The table lists minimum optical phonon frequency, maximum zone-centre phonon frequency without LO shift and density for 9 crystals that contain silicon, calculated with revPBE+D3(BJ) in CP2K 2026.2.

| crystal | structure | min. optical phonon at Γ (cm⁻¹) | max. phonon at Γ, no LO shift (cm⁻¹) | density (g/cm³) |
|---|---|---|---|---|
| SiO2 | rutile | 286.4 | 962.5 | 4.25 |
| SiGeO4 | Cmmm | 178.1 | 879.0 | 5.24 |
| ZnSiN2 | P3m1 | 165.1 | 1028.8 | 4.87 |
| SiGeSn2O8 | P2/m | 103.9 | 840.1 | 6.11 |
| Si3Ge2SnC2 | P3m1 | 56.3 | 734.6 | 4.64 |
| Si3Ge2PbC2 | P3m1 | 51.0 | 737.1 | 5.54 |
| SiPbAs2 | R3m | 36.1 | 453.1 | 5.85 |
| SiSe2 | rutile | −86.3 | 389.0 | 5.05 |
| SiS2 | rutile | −118.3 | 530.6 | 3.10 |

Density and maximum zone-centre phonon frequency without LO shift are not clearly related here. SiO2 4.25 g/cm³, SiS2 3.10 g/cm³, SiSe2 5.05 g/cm³: going down the group, density shows no steady trend. Phonon frequencies below zero denote imaginary modes and show that this form of the structure is unstable.